**Calculated density of states near the Fermi level and change in volume per atom for indium-doped crystals that contain silicon**

The table below lists 7 indium-doped crystals that contain silicon with their density of states near the Fermi level and change in volume per atom, all calculated with PBEsol in the unnamed plane-wave code.

```
crystal,crystal structure,defect,DOS within 0.4 eV of the Fermi level (states/eV per atom),change in volume (%)
W2MoSi5Ge,Cm,"In-doped, cell of 36 atoms",0.17,1.286
SiGe6C,P3m1,"In-doped, cell of 32 atoms",0.15,1.289
NiPt3Si3Ge,Pm,"In-doped, cell of 32 atoms",0.27,1.761
TaNbWSi6,P2,"In-doped, cell of 36 atoms",0.31,1.807
ZrHfTi2Si4,P-1,"In-doped, cell of 32 atoms",0.39,1.988
CsEuSi4,Pmmm,"In-doped, cell of 24 atoms",1.40,1.998
TiSi2,Fddd,"In-doped, cell of 36 atoms",0.40,2.144
```

- There is a general tendency for the change in volume per atom to be larger in crystals whose density of states near the Fermi level is higher.
- Not every pair follows this. Although In-doped W2MoSi5Ge has a higher density of states near the Fermi level than In-doped SiGe6C (0.17 states/eV per atom against 0.15 states/eV per atom), its change in volume per atom is smaller (1.286 % against 1.289 %).
- Among these crystals, In-doped TiSi2 has the largest change in volume per atom, at 2.144 %, and In-doped W2MoSi5Ge the smallest change in volume per atom, at 1.286 %.